The following table gives 11 lithium-doped crystals that contain oxygen together with their change in volume per atom and distance to the site's neighbours, as obtained from PBEsol calculations run in VASP 6.6.1.

```
crystal,crystal structure,defect,change in volume (%),mean distance to neighbours (Å)
Na2Ti2Sb2O,I4/mmm,"Li-doped, cell of 35 atoms",-0.2,2.7846
NaNO3,R-3c,"Li-doped, cell of 40 atoms",-3.1,2.2096
ZnO,rock salt,"Li-doped, cell of 32 atoms",-1.2,2.1677
Mg4ZnCdO6,P-3m1,"Li-doped, cell of 48 atoms",-0.6,2.1671
MgZn2O3,P2_1/m,"Li-doped, cell of 24 atoms",-1.1,2.1491
MgO2,R-3m,"Li-doped, cell of 24 atoms",-0.7,2.1015
MgZnSiO4,Imma,"Li-doped, cell of 28 atoms",-1.1,2.0932
MgZnO2,P-6m2,"Li-doped, cell of 32 atoms",-1.1,2.0929
Ta2Cd2O7,Fd-3m,"Li-doped, cell of 44 atoms",0.6,2.0223
MgZn5O6,P3m1,"Li-doped, cell of 36 atoms",-0.9,1.9856
Cr2CoO4,spinel,"Li-doped, cell of 28 atoms",-0.9,1.9767
```

The distance to the site's neighbours and the change in volume per atom seem to vary independently in this set of crystals, with no clear pattern linking them.